## Calculated substitution energy, distance to the site's neighbours and change in volume per atom for point defects in crystals that contain niobium

For 6 point defects in crystals that contain niobium, substitution energy, distance to the site's neighbours and change in volume per atom were calculated with HSE06 in the unnamed code and are given in the table.

| crystal | crystal structure | defect | substitution energy (eV) | mean distance to neighbours (Å) | change in volume (%) |
|---|---|---|---|---|---|
| Nb | bcc | Cr-doped, cell of 32 atoms | 1.4 | 2.72 | −1.1 |
| Nb3Te | Pm-3n | P-doped, cell of 32 atoms | −0.9 | 2.85 | −1.5 |
| Ta2Nb4C3 | Cm | Mo-doped, cell of 27 atoms | 0.8 | 2.15 | −0.8 |
| NbN | NiAs type | F-doped, cell of 36 atoms | 2.1 | 2.30 | 1.2 |
| Nb2C | CdI2 type | Ge-doped, cell of 27 atoms | 4.3 | 2.39 | 3.7 |
| TaNb3Al12 | P2/m | Ge-doped, cell of 32 atoms | 0.7 | 2.82 | 0.0 |

The largest change in volume per atom was found for Ge-doped Nb2C, at 3.7 %. The smallest change in volume per atom was that of P-doped Nb3Te, at −1.5 %. A tendency showed between change in volume per atom and substitution energy: the two mostly rose together. Against this tendency, Ge-doped TaNb3Al12 had a larger change in volume per atom than Cr-doped Nb (0.0 % and −1.1 %) but a lower substitution energy (0.7 eV and 1.4 eV). Only neutral defects were considered. Their energies assume exchange of atoms with the pure elements.